### Elastic constant C13, band gap and elastic constant C12 of crystals of three elements

This table gives elastic constant C13, band gap and elastic constant C12 for 12 crystals of three elements. Calculations done in GPAW 26.7.0 at the PBEsol level.

| crystal | C13 (GPa) | band gap (eV) | C12 (GPa) |
|---|---|---|---|
| ZrVC2 (P4/mmm) | 106.11 | 0.0 | 170.2 |
| TaNbC (P-3m1) | 138.52 | 0.0 | 158.7 |
| ZrTaGe2 (R-3m) | 122.25 | 0.0 | 79.1 |
| TiSiC2 (P-4m2) | 139.36 | 0.4 | 69.0 |
| Y2AlN3 (I4/mmm) | 96.32 | 0.4 | 64.8 |
| LiCrS2 (P-3m1) | 32.86 | 0.4 | 47.2 |
| MgMnTe2 (P3m1) | 30.08 | 0.4 | 35.8 |
| BaTeS2 (P-42_1m) | 19.78 | 1.2 | 33.7 |
| CsHgSb (P6_3/mmc) | 8.29 | 0.0 | 30.1 |
| AlCuSe2 (R-3m) | 40.26 | 0.9 | 29.3 |
| ScCuSe2 (R-3m) | 48.93 | 0.7 | 27.6 |
| MoSnSe4 (I-4) | 13.23 | 0.0 | 10.5 |

Trend: higher elastic constant C12, higher elastic constant C13. It holds for most rows, not all. ZrVC2 is an exception with respect to TiSiC2. Its elastic constant C12 is higher (170.2 GPa against 69.0 GPa), but its elastic constant C13 is lower (106.11 GPa against 139.36 GPa). ZrVC2 has the highest elastic constant C12 in the table, 170.2 GPa. MoSnSe4 has the lowest, 10.5 GPa.